## Results for films with (100) faces that contain aluminium: density of states near the Fermi level and work function

Using VASP at the r2SCAN level, we calculated the density of states near the Fermi level and work function of 17 films with (100) faces that contain aluminium. The results are tabulated below. These calculations start from structures that had already been relaxed with PBEsol.

```
crystal,crystal structure,film,DOS within 0.2 eV of the Fermi level (states/eV per atom),work function (eV)
YAlSi(100),Cmcm,6.0 Å,0.46,3.46
BaAl4(100),I4/mmm,11.3 Å,0.38,3.50
Na2AlTlSi2(100),–,"8 Å, Tl at the surface",0.36,3.67
Na2MgAlSi2(100),–,"8 Å, Mg at the surface",0.50,3.78
Na2AlSi2Sn(100),–,"8 Å, Sn at the surface",0.15,3.80
Al3Co2(100),C2/m,3.7 Å,0.52,4.00
Al5Ni2(100),C2/m,8.9 Å,0.33,4.06
TiAl2(100),Cmmm,3.9 Å,0.67,4.25
Al3Sn(100),I4/mmm,6.4 Å,0.40,4.28
AlIn2Sb2N(100),I-4m2,8.2 Å,0.13,4.33
Al4Ni3Pt(100),Cmmm,14.6 Å,0.43,4.34
AlPt3Si2(100),–,"8 Å, Al at the surface",0.45,4.37
TiAl3(100),I4/mmm,5.7 Å,0.76,4.44
Al3Cu4(100),C2/m,12.7 Å,0.27,4.44
Al2Ni(100),Immm,4.7 Å,0.36,4.53
Al2CoNi(100),P2_1,9.1 Å,0.55,4.61
MnAlGe(100),–,"8 Å, Mn at the surface",0.37,4.67
```

MnAlGe(100) tops the table for work function with 4.67 eV, while YAlSi(100) comes last with 3.46 eV. In this table, the density of states near the Fermi level and the work function show no clear relationship.